## Table of density of states near the Fermi level and formation energy for crystals of space group I4/m

The table lists the density of states near the Fermi level and formation energy of 10 crystals of space group I4/m, calculated with r2SCAN in GPAW. The mean atomic mass comes from the formula alone, not from the calculations.

```json
[
  {"crystal": "AlNi4", "mean atomic mass (u)": 52, "DOS within 0.2 eV of the Fermi level (states/eV per atom)": 1.4, "formation energy (eV/atom)": -0.28},
  {"crystal": "AlPt4", "mean atomic mass (u)": 161, "DOS within 0.2 eV of the Fermi level (states/eV per atom)": 1.0, "formation energy (eV/atom)": -0.48},
  {"crystal": "Pd4Mo", "mean atomic mass (u)": 104, "DOS within 0.2 eV of the Fermi level (states/eV per atom)": 0.8, "formation energy (eV/atom)": -0.08},
  {"crystal": "TiAu4", "mean atomic mass (u)": 167, "DOS within 0.2 eV of the Fermi level (states/eV per atom)": 0.6, "formation energy (eV/atom)": -0.30},
  {"crystal": "Zr5Te4", "mean atomic mass (u)": 107, "DOS within 0.2 eV of the Fermi level (states/eV per atom)": 0.6, "formation energy (eV/atom)": -0.98},
  {"crystal": "NbSnPb2O6", "mean atomic mass (u)": 72, "DOS within 0.2 eV of the Fermi level (states/eV per atom)": 0.6, "formation energy (eV/atom)": -1.83},
  {"crystal": "AlPd4", "mean atomic mass (u)": 91, "DOS within 0.2 eV of the Fermi level (states/eV per atom)": 0.5, "formation energy (eV/atom)": -0.51},
  {"crystal": "ZrHf4N5", "mean atomic mass (u)": 88, "DOS within 0.2 eV of the Fermi level (states/eV per atom)": 0.3, "formation energy (eV/atom)": -1.90},
  {"crystal": "Sr2TiNbO6", "mean atomic mass (u)": 41, "DOS within 0.2 eV of the Fermi level (states/eV per atom)": 0.2, "formation energy (eV/atom)": -3.30},
  {"crystal": "Cd4HgO5", "mean atomic mass (u)": 73, "DOS within 0.2 eV of the Fermi level (states/eV per atom)": 0.1, "formation energy (eV/atom)": -1.04}
]
```

In most cases, a crystal whose formation energy is higher also has a higher density of states near the Fermi level. An exception: AlPd4, with a higher formation energy than NbSnPb2O6 (−0.51 eV/atom against −1.83 eV/atom), has a density of states near the Fermi level of 0.5 states/eV per atom, which is lower than the 0.6 states/eV per atom of NbSnPb2O6. Cd4HgO5 and ZrHf4N5 deviate too: the higher formation energy belongs to Cd4HgO5 (−1.04 eV/atom, against −1.90 eV/atom for ZrHf4N5), but so does the lower density of states near the Fermi level (0.1 states/eV per atom, against 0.3 states/eV per atom). The density of states near the Fermi level ranges from 0.1 states/eV per atom for Cd4HgO5 to 1.4 states/eV per atom for AlNi4.